Listed below are 14 crystals of space group P6_3/mmc with their density and mean nearest-neighbour distance. The values were calculated in VASP at the LDA level.

| crystal | density (g/cm³) | mean nearest-neighbour distance (Å) |
|---|---|---|
| TaP | 11.429 | 2.506 |
| Tl3Ge | 11.302 | 3.229 |
| WO2 | 10.687 | 2.029 |
| ZrNi2Sb | 9.043 | 2.558 |
| HgTe | 8.363 | 2.792 |
| TiMoN2 | 7.535 | 2.121 |
| TiMn2 | 7.370 | 2.419 |
| ThAl3 | 6.351 | 2.833 |
| CdTe | 6.249 | 2.782 |
| LaSiGe | 6.089 | 2.707 |
| ZnTe | 5.885 | 2.559 |
| AlInSe3 | 5.344 | 2.535 |
| MgO | 3.127 | 1.995 |
| K3P | 1.919 | 3.205 |

The density and the mean nearest-neighbour distance appeared unrelated across the table.